**Calculated elastic constant C44 and Debye temperature for crystals of space group P6_3/mmc**

This section reports calculated elastic constant C44 and Debye temperature for 14 crystals of space group P6_3/mmc. All values come from MACE-MPA-0 calculations carried out in MACE 0.3.16.

```
crystal  C44 (GPa)  elastic Debye temperature (K)
V4ZnC3       131.0                         687.47
ZrMoN2       116.8                         605.74
Hf2AlC        97.9                         399.95
Zr2InB        54.6                         321.69
LuAl3         52.4                         294.03
Hf2RuC        51.7                         321.86
ScZnTl        41.6                         272.46
VCoGe         40.3                         377.19
Zr2RuC        37.1                         360.67
LaTiPb        34.2                         207.44
SrInSn        27.0                         209.83
Ti2RuC        17.2                         382.04
WAs2          12.4                         234.92
Mg3Sn         11.6                         231.99
```

The elastic constant C44 and the Debye temperature broadly rise together: entries whose elastic constant C44 is higher mostly have a Debye temperature that is higher too. LuAl3 and Ti2RuC illustrate an exception: the elastic constant C44 of LuAl3 (52.4 GPa) is higher than that of Ti2RuC (17.2 GPa), but the Debye temperature of LuAl3 (294.03 K) is lower than that of Ti2RuC (382.04 K). Likewise, Zr2InB has a higher elastic constant C44 than VCoGe (54.6 GPa and 40.3 GPa respectively), whereas its Debye temperature, at 321.69 K, is lower than that of VCoGe, at 377.19 K.